Band gap, electron affinity and ionisation energy of films that contain lithium: Calculated Values

This table covers 10 films that contain lithium. Their band gap, electron affinity and ionisation energy come from LDA calculations run in SIESTA. All calculations use structures previously relaxed with PBEsol.

| crystal | crystal structure | film | band gap (eV) | electron affinity (eV) | ionisation energy (eV) |
|---|---|---|---|---|---|
| LiMnPO4(100) | I-4 | 9.7 Å | 1.319 | 4.40 | 5.723 |
| LiNbO3(11-20) | R3c | 10.3 Å | 3.003 | 4.16 | 7.162 |
| LiNiO2(100) | C2/m | 4.7 Å | 0.165 | 6.77 | 6.940 |
| CaLiP(10-10) | P-62m | 6.0 Å | 0.876 | 1.90 | 2.777 |
| Li2ScBiS4(010) | C2/m | 7.6 Å | 2.262 | 3.32 | 5.583 |
| Li3Al2GaO6(100) | C2/m | 4.3 Å | 2.320 | 2.56 | 4.882 |
| LiNbS3(11-20) | R-3 | 6.1 Å | 0.854 | 5.67 | 6.519 |
| LiGaS2(11-20) | P3m1 | 11.4 Å | 1.522 | 4.40 | 5.926 |
| Li3SbO4(100) | I4/mmm | 10.4 Å | 1.581 | 4.51 | 6.091 |
| Li4TaAlO6(010) | Amm2 | 15.5 Å | 3.065 | 2.36 | 5.422 |

Crystals with a larger electron affinity mostly have a higher ionisation energy as well. Li3SbO4(100) and LiNbO3(11-20) run against this tendency: Li3SbO4(100) has the larger electron affinity (4.51 eV against 4.16 eV), yet its ionisation energy is lower, 6.091 eV against 7.162 eV. LiNbO3(11-20) has the highest ionisation energy, 7.162 eV, while CaLiP(10-10) has the lowest, 2.777 eV.